The numbers below are calculated, not measured: maximum gap near the Fermi level and maximum atomic spin moment for 7 point defects in crystals that contain yttrium, obtained with PBEsol in SIESTA.

| crystal | crystal structure | defect | max. gap near the Fermi level (eV) | max. spin moment of an atom (μB) |
|---|---|---|---|---|
| YCd2BiBr2O4 | Pm | 12.5% S | 2.5 | 0.565 |
| LaYO3 | P-3m1 | 16.7% Ba | 4.0 | 0.123 |
| YNbO4 | P2/c | Y vacancy, cell of 23 atoms | 2.6 | 0.539 |
| Na3CaYSe4 | P-43m | Pb-doped, cell of 36 atoms | 2.6 | 0.160 |
| Cs2YAgBr6 | Fm-3m | Cs interstitial, cell of 31 atoms | 2.9 | 0.218 |
| Y2TaNbO8 | C2 | Ba-doped, cell of 24 atoms | 3.6 | 0.160 |
| Y2Sc4O9 | R3 | 11.1% N | 2.4 | 0.587 |

There is a general tendency for the maximum atomic spin moment to be smaller when the maximum gap near the Fermi level is larger, but it is a tendency, not a strict rule. Compare the Cs interstitial in Cs2YAgBr6 with Pb-doped Na3CaYSe4. Although the Cs interstitial in Cs2YAgBr6 has the larger maximum gap near the Fermi level, 2.9 eV against 2.6 eV, its maximum atomic spin moment of 0.218 μB is larger than that of Pb-doped Na3CaYSe4, 0.160 μB. The maximum atomic spin moment ranges from 0.123 μB for LaYO3 with 16.7% Ba up to 0.587 μB for Y2Sc4O9 with 11.1% N.